Outward shift of the neighbours, maximum shift of a host atom, defect formation energy and maximum atomic spin moment calculated for point defects in crystals that contain platinum

For 7 point defects in crystals that contain platinum, the outward shift of the neighbours, maximum shift of a host atom, defect formation energy and maximum atomic spin moment were calculated with PBE using VASP, and the results are collected in the table.

```
crystal,crystal structure,defect,mean outward shift of neighbours (Å),max. shift of a host atom (Å),defect formation energy (eV),max. spin moment of an atom (μB)
Ni2Pt,CdI2 type,"Pt-on-Ni antisite, cell of 27 atoms",0.040,0.088,-0.2,0.8
Fe2Co3Pt3,P-4m2,"Fe-on-Co antisite (next to 4 Co, 4 Fe and 4 Pt), cell of 32 atoms",0.017,0.046,0.0,3.0
Fe6NiPt,Fm-3m,"Fe-on-Pt antisite, cell of 32 atoms",-0.037,0.037,0.9,2.6
FeNi6Pt,P4/mmm,"Ni vacancy (next to 4 Fe and 8 Ni), cell of 31 atoms",-0.028,0.039,1.7,2.9
Na2PtC2,P-3m1,"Na vacancy, cell of 29 atoms",0.095,0.290,2.0,0.1
MnPt3,Cu3Au type,"Pt-on-Mn antisite, cell of 32 atoms",0.023,0.023,2.2,3.8
Hf2NiPtGe2,P-4m2,"Pt-on-Hf antisite, cell of 24 atoms",-0.001,0.103,3.8,0.0
```

The maximum atomic spin moment and the maximum shift of a host atom mostly ran in opposite directions: crystals with a larger maximum atomic spin moment generally showed a smaller maximum shift of a host atom. Comparing the Fe-on-Co antisite in Fe2Co3Pt3 with the Fe-on-Pt antisite in Fe6NiPt went against the tendency: the maximum atomic spin moment of the Fe-on-Co antisite in Fe2Co3Pt3 was larger (3.0 μB against 2.6 μB), yet its maximum shift of a host atom was larger (0.046 Å against 0.037 Å). The largest maximum atomic spin moment in the table was found for the Pt-on-Mn antisite in MnPt3 (3.8 μB), the smallest maximum atomic spin moment for the Pt-on-Hf antisite in Hf2NiPtGe2 (0.0 μB). A mean maximum atomic spin moment of 2.8 μB was found for the 3 crystals that contain iron, and one of 1.2 μB for all others.

Defects carried no charge in these calculations. Their energies were referenced to the pure elements, which served as the source and sink of the exchanged atoms.